**Calculated mean nearest-neighbour distances across crystals with the rock-salt structure**

For 11 crystals with the rock-salt structure, the mean nearest-neighbour distances listed here were calculated with PW91, using Quantum ESPRESSO 7.5. Mean atomic masses are taken from the formula rather than from the calculations.

```
crystal  mean nearest-neighbour distance (Å)  mean atomic mass (u)
SiC                                   2.0316                    20
LuBi                                  3.1065                   192
LiI                                   3.0085                    67
NbN                                   2.2106                    53
AgBr                                  2.9127                    94
GeTe                                  3.0070                   100
PbTe                                  3.2780                   167
YS                                    2.7652                    60
TaN                                   2.2084                    97
InN                                   2.3489                    64
AgCl                                  2.7976                    72
```

Across the table, the mean nearest-neighbour distance is largest for PbTe (3.2780 Å) and smallest for SiC (2.0316 Å). In general, a larger mean nearest-neighbour distance goes together with a higher mean atomic mass, though not in every case. Against this tendency, LiI has a larger mean nearest-neighbour distance than TaN (3.0085 Å against 2.2084 Å) but a lower mean atomic mass (67 u against 97 u).